In the table that follows, 12 crystals that contain bismuth are listed together with their band gaps, as calculated with HSE06 in VASP. All calculations were performed on structures that had been relaxed with PBE beforehand. The mean atomic mass is included for comparison. It is obtained from the formula rather than from the calculations.

\begin{tabular}{lrrr}
\hline
crystal & structure & mean atomic mass (u) & band gap (eV) \\
\hline
Cs2InBiCl6 & Fm-3m & 80 & 1.87 \\
AlBi3O6 & R3 & 75 & 3.42 \\
KZr2BiO6 & Pmm2 & 53 & 4.57 \\
AlInBi2 & P-4m2 & 140 & 0.00 \\
AlInBi2 & P3m1 & 140 & 0.00 \\
Ba2TaBiO6 & Fm-3m & 76 & 3.78 \\
NaTi2BiO6 & C2/m & 42 & 4.07 \\
BiSb & NiAs type & 165 & 0.00 \\
Bi2SO2 & I4/mmm & 96 & 1.51 \\
ScAlBi2O6 & P4/mmm & 59 & 1.84 \\
Cu3BiS3 & P2\_12\_12\_1 & 71 & 1.55 \\
Na6BiAs & P-6m2 & 53 & 0.22 \\
\hline
\end{tabular}

A mean band gap of 3.20 eV is obtained for the 6 crystals that contain oxygen, as compared with 0.61 eV for the others. The band gap tends to be smaller where the mean atomic mass is higher. The tendency does not hold for Ba2TaBiO6 and Na6BiAs. Here Ba2TaBiO6 has the higher mean atomic mass (76 u, against 53 u for Na6BiAs), but its band gap, 3.78 eV, is larger than the 0.22 eV found for Na6BiAs.